### Elastic constant C44, volume per atom and elastic constant C12 of crystals that contain manganese

The elastic constant C44, volume per atom and elastic constant C12 reported here for 21 crystals that contain manganese are calculated values. I obtained them with PET-OMat-S, as implemented in UPET, and list them in the table.

| crystal | structure | C44 (GPa) | volume per atom (Å³) | C12 (GPa) |
|---|---|---|---|---|
| MnCdTeSe | P3m1 | 2.6 | 24.390 | 41 |
| BaMnPb2 | I4/mmm | 7.8 | 33.817 | 19 |
| CaMn3Te4 | P-3m1 | 22.2 | 25.831 | 28 |
| MnFePb4Te2Se4 | P3m1 | 28.6 | 27.533 | 31 |
| MnAg2Sn | Heusler | 36.0 | 18.701 | 89 |
| Mn2Cu2SbAs | P4mm | 43.8 | 15.008 | 97 |
| TiVMnCu | P4mm | 44.0 | 13.113 | 106 |
| YMn2Al3 | P6/mmm | 57.6 | 17.306 | 59 |
| Ta3Mn3Al2 | R3m | 61.4 | 14.630 | 117 |
| Mn3Ni3AsP2 | P-62m | 64.5 | 12.081 | 79 |
| LuMnRh2 | Heusler | 67.2 | 16.294 | 102 |
| MnSnO3 | R3c | 72.2 | 12.308 | 122 |
| MnInNiIr | F-43m | 81.3 | 14.977 | 165 |
| Mn2PdPt | P4/mmm | 81.7 | 15.176 | 152 |
| MnNi2Si | Heusler | 91.8 | 11.465 | 195 |
| Mn4Ni5Pt | P4/mmm | 100.1 | 12.442 | 194 |
| Mn7Co | Im-3m | 109.3 | 11.447 | 129 |
| Ba2TiMnO6 | P4/mmm | 110.0 | 12.977 | 87 |
| MnFeNi5Pd | P4/mmm | 122.8 | 11.822 | 99 |
| Mn9Ni2Pt | P4/mmm | 130.0 | 11.854 | 111 |
| MnFe2Ni | P4mm | 139.4 | 10.785 | −39 |

In this set, the volume per atom is largest for BaMnPb2 and smallest for MnFe2Ni, at 33.817 Å³ and 10.785 Å³ respectively. I observe a general tendency for the elastic constant C44 to be lower in crystals whose volume per atom is larger, with some exceptions. This does not hold for LuMnRh2 and TiVMnCu. Although LuMnRh2 has the larger volume per atom (16.294 Å³ against 13.113 Å³), its elastic constant C44 (67.2 GPa) is higher than that of TiVMnCu (44.0 GPa). The crystals Mn3Ni3AsP2 and Mn9Ni2Pt have nearly the same volume per atom, 12.081 Å³ and 11.854 Å³, yet their elastic constants C44 differ clearly, 64.5 GPa against 130.0 GPa. Of the crystals in the table, 3 contain tellurium. Their volume per atom averages 25.918 Å³, against 14.789 Å³ for all others.